This table lists 7 films that contain indium together with their minimum direct gap, electron affinity and ionisation energy, each computed with r2SCAN as implemented in the unnamed plane-wave code. Structural relaxation was carried out beforehand at the PBE level.

| crystal | crystal structure | film | minimum direct gap (eV) | electron affinity (eV) | ionisation energy (eV) |
|---|---|---|---|---|---|
| InAs(110) | zinc blende | 19.6 Å | 0.55 | 4.5 | 5.1 |
| In5AsP4(100) | Imm2 | 4.2 Å | 2.06 | 3.5 | 5.6 |
| In2SbP(11-20) | P3m1 | 8.9 Å | 1.26 | 3.9 | 5.2 |
| In2AsP(11-20) | R3m | 10.7 Å | 1.11 | 4.1 | 5.3 |
| Ga3InP4(11-20) | P3m1 | 7.9 Å | 2.17 | 3.7 | 5.7 |
| GaIn4Sb5(11-20) | R3m | 9.3 Å | 0.99 | 3.9 | 4.8 |
| AlGaInBSb4(010) | Cm | 10.7 Å | 0.87 | 4.1 | 4.9 |

Of the crystals considered, Ga3InP4(11-20) has the highest ionisation energy, at 5.7 eV, whereas GaIn4Sb5(11-20) has the lowest, at 4.8 eV. A higher ionisation energy is, for the most part, accompanied by a larger minimum direct gap.

InAs(110) and GaIn4Sb5(11-20) run counter to this tendency. The ionisation energy of InAs(110) (5.1 eV) exceeds that of GaIn4Sb5(11-20) (4.8 eV), whereas the minimum direct gap of InAs(110) (0.55 eV) is smaller than that of GaIn4Sb5(11-20) (0.99 eV). A mean ionisation energy of 5.5 eV is obtained for the 4 crystals that contain phosphorus, as opposed to 4.9 eV for the rest of the set.